# Calculated minimum optical phonon frequency, elastic constant C12 and effective electron mass for crystals that contain zinc

For 16 crystals that contain zinc we calculated the minimum optical phonon frequency, elastic constant C12 and effective electron mass with PBEsol, using the unnamed plane-wave code, and the results are collected in the table below. The mean atomic mass is not a result of the calculations but follows directly from the formula.

```
crystal,structure,min. optical phonon at Γ (cm⁻¹),C12 (GPa),electron mass (mₑ),mean atomic mass (u)
MgZnO2,R3m,115.7,103,0.239,30.4
MgZn4O5,I-4,130.4,110,0.190,36.6
ZnGaIn3CdO8,R3m,80.6,119,0.175,51.4
MgZn4O5,R3m,55.5,112,0.173,36.6
Mg2Zn2CdSe5,I-4m2,40.4,29,0.125,68.7
Zn2Cd2SeS3,R3m,35.0,48,0.119,66.3
Zn3CdSe2S2,P3m1,37.1,51,0.116,66.3
Mg2Zn2TeSe3,R3m,31.8,35,0.110,68.0
ZnCd3SeS3,R3m,49.1,48,0.108,72.2
Zn3HgSeS3,R3m,44.5,54,0.106,71.5
Mg2Zn2HgSe5,I-4m2,28.0,30,0.104,77.5
Zn5Te4Se,R3m,30.3,36,0.097,91.6
ZnCuAgGeS4,I-4,57.7,66,0.089,54.7
Zn4TeSe3,R3m,37.0,41,0.081,78.3
Zn5Te2Se3,R3m,31.4,39,0.081,81.9
Zn3HgTe4,P6_3mc,25.8,37,0.056,113.4
```

Of all the crystals listed, MgZn4O5 (I-4) has the highest minimum optical phonon frequency (130.4 cm⁻¹) and Zn3HgTe4 the lowest (25.8 cm⁻¹). The mean atomic mass tends to run against the minimum optical phonon frequency, being lower for most crystals whose minimum optical phonon frequency is higher. ZnCd3SeS3 and Zn2Cd2SeS3 run against this tendency. Although the minimum optical phonon frequency of ZnCd3SeS3 is higher, 49.1 cm⁻¹ as against 35.0 cm⁻¹, its mean atomic mass (72.2 u) is higher than that of Zn2Cd2SeS3 (66.3 u).